This page collects calculated net spin moment per atom and mean nearest-neighbour distance for 15 single layers that contain selenium. The calculations used PBE as implemented in the unnamed plane-wave code.

```
crystal         net moment per atom (μB)  mean nearest-neighbour distance (Å)
NiPSeS2                             0.38                               2.1710
NiPSe2S                             0.37                               2.2115
Ni2P2Se5S                           0.36                               2.2418
NiPSe3                              0.35                               2.2959
MnPSe3                              0.99                               2.3220
Cr2SiGeSe6                          0.60                               2.3909
VWSe2S2                             0.01                               2.4171
Cr4Si2GeSnSe12                      0.60                               2.4225
Cr2SiSnSe6                          0.60                               2.4527
CrSe2                               0.72                               2.4895
FeSbSe4                             0.27                               2.5015
Cr3PtSe8                            0.57                               2.5027
CrPtSe4                             0.39                               2.5151
CrPt3Se8                            0.19                               2.5218
TaVMo2Se8                           0.05                               2.5308
```

Across the table the net spin moment per atom ranges from 0.01 μB for VWSe2S2 to 0.99 μB for MnPSe3. The net spin moment per atom and the mean nearest-neighbour distance show no clear relation in this table.